## The band gap, volume per atom and density of crystals that contain oxygen as calculated

For 12 crystals that contain oxygen, the following table gives the band gap, volume per atom and density. These values come from calculations with vdW-DF3-opt2, carried out in Quantum ESPRESSO. The mean atomic mass requires no calculation of the crystal at all, since it follows from the formula.

```
crystal    structure  band gap (eV)  mean atomic mass (u)  volume per atom (Å³)  density (g/cm³)
IrO2          rutile           0.00                    75                  10.8           11.540
Ba4CaO5         I4/m           2.14                    67                  19.8            5.624
CdSn3O4         Amm2           0.00                    67                  17.4            6.363
CdO        rock salt           0.00                    64                  13.3            8.026
ZnSn3O4         Amm2           0.85                    61                  17.7            5.684
Sr2WO4        I4/mmm           0.00                    60                  14.1            7.109
ZnCd3O4        Pm-3m           0.00                    58                  12.6            7.700
SrCu2O2     I4_1/amd           1.83                    49                  14.5            5.653
Cu2O            Cmcm           0.51                    48                  13.0            6.076
Sr2TiSnO6       I4/m           2.97                    44                  12.7            5.738
ZnMoO4        I4_1/a           1.56                    38                  11.2            5.553
NaNbO3          P4mm           1.71                    33                  12.5            4.346
```

Averaged over the 3 crystals that contain cadmium, the band gap comes to 0.00 eV. The remaining crystals give a mean of 1.29 eV. If we order the crystals by band gap, we see that those with a larger band gap mostly have a lower density, though not in every case. A counterexample is provided by Sr2TiSnO6, whose band gap of 2.97 eV is larger than the 1.56 eV of ZnMoO4, while its density (5.738 g/cm³) is nevertheless higher than the 5.553 g/cm³ of ZnMoO4.